# Table of mean nearest-neighbour distance and formation energy for crystals of space group P-4

Listed here are 16 crystals of space group P-4 and their mean nearest-neighbour distance and formation energy, each value calculated by VASP 6.6.1 with PBE.

```
crystal       mean nearest-neighbour distance (Å)  formation energy (eV/atom)
Pd8PI                                        2.41                     −0.1695
In2CuAgSe2S2                                 2.46                     −0.4376
Si3SnO8                                      1.66                     −2.4116
Sc4AlGa3N8                                   2.00                     −1.0942
TiGeSn2Se8                                   2.43                     −0.4304
AlGa3As4N8                                   1.93                      0.1512
TiSi3O8                                      1.64                     −2.8534
Y4AlGa3N8                                    2.05                     −0.9758
HfSi3O8                                      1.65                     −2.9175
Ga3In5N8                                     2.05                     −0.0833
Si3GeO8                                      1.64                     −2.5028
Al5Ga3N8                                     1.92                     −1.0423
Al4Ga3InN8                                   1.93                     −0.8346
HfSi2SnO8                                    1.69                     −2.5566
InTlCu2Se2S2                                 2.42                     −0.3418
Al3Ga3In2N8                                  1.96                     −0.6194
```

Mean nearest-neighbour distance tends to be larger where formation energy is higher. One exception: the formation energy of AlGa3As4N8 is higher than that of In2CuAgSe2S2, 0.1512 eV/atom against −0.4376 eV/atom, yet its mean nearest-neighbour distance, 1.93 Å, is smaller than 2.46 Å.